## Crystals of three elements: density, minimum optical phonon frequency and maximum zone-centre phonon frequency without LO shift

Please find below the density, minimum optical phonon frequency and maximum zone-centre phonon frequency without LO shift of 6 crystals of three elements, which I calculated with rev-vdW-DF2 in Quantum ESPRESSO 7.5.

| crystal | structure | density (g/cm³) | min. optical phonon at Γ (cm⁻¹) | max. phonon at Γ, no LO shift (cm⁻¹) |
|---|---|---|---|---|
| LiPO2 | P4mm | 2.59 | −326.0 | 586.40 |
| Al2PN | Amm2 | 2.69 | −227.3 | 711.98 |
| MoTeSe | P-6m2 | 7.29 | 25.3 | 329.54 |
| WMoS4 | P-6m2 | 6.28 | 28.7 | 459.29 |
| Ba2SeS | P4/mmm | 4.65 | 56.5 | 149.10 |
| SnPb3O6 | R3 | 8.31 | 82.6 | 560.07 |

Crystals with a higher minimum optical phonon frequency tend, on the whole, to have a higher density as well. For Ba2SeS and MoTeSe the tendency is reversed. The minimum optical phonon frequency is 56.5 cm⁻¹ for Ba2SeS and 25.3 cm⁻¹ for MoTeSe, while the density is 4.65 g/cm³ and 7.29 g/cm³, so that the density of Ba2SeS is lower despite its higher minimum optical phonon frequency. The highest density belongs to SnPb3O6 (8.31 g/cm³), and the lowest density to LiPO2 (2.59 g/cm³).

The negative numbers among the phonon frequencies are the usual way of reporting imaginary frequencies. Where one appears, the structure cannot be considered stable in this form.